We consider 7 sheets that contain tellurium. Their minimum direct gap and interlayer binding energy were calculated with GPAW 26.7.0 at the LDA level and are listed below.

| crystal | form | minimum direct gap (eV) | binding energy of the two layers (J/m²) |
|---|---|---|---|
| GaInTe2 | turned 180°, Te over In | 1.016 | 0.163 |
| MoTe2 | parallel, Te over a hollow | 1.154 | 0.218 |
| WTeSe | parallel, Se over W | 1.086 | 0.220 |
| BiAsTeSe2 | parallel, Te over Bi | 0.541 | 0.233 |
| WTeS | turned 180°, S over W | 0.642 | 0.237 |
| Bi2Te2Se | turned 180°, Te over Bi | 0.549 | 0.260 |
| Sb2TeSe2 | turned 180°, Se over Se | 0.377 | 0.264 |

On the whole, the crystals with the higher interlayer binding energy are those with the smaller minimum direct gap. An exception is MoTe2. Its interlayer binding energy of 0.218 J/m² exceeds the 0.163 J/m² of GaInTe2, but its minimum direct gap, 1.154 eV, is larger than that of GaInTe2, 1.016 eV.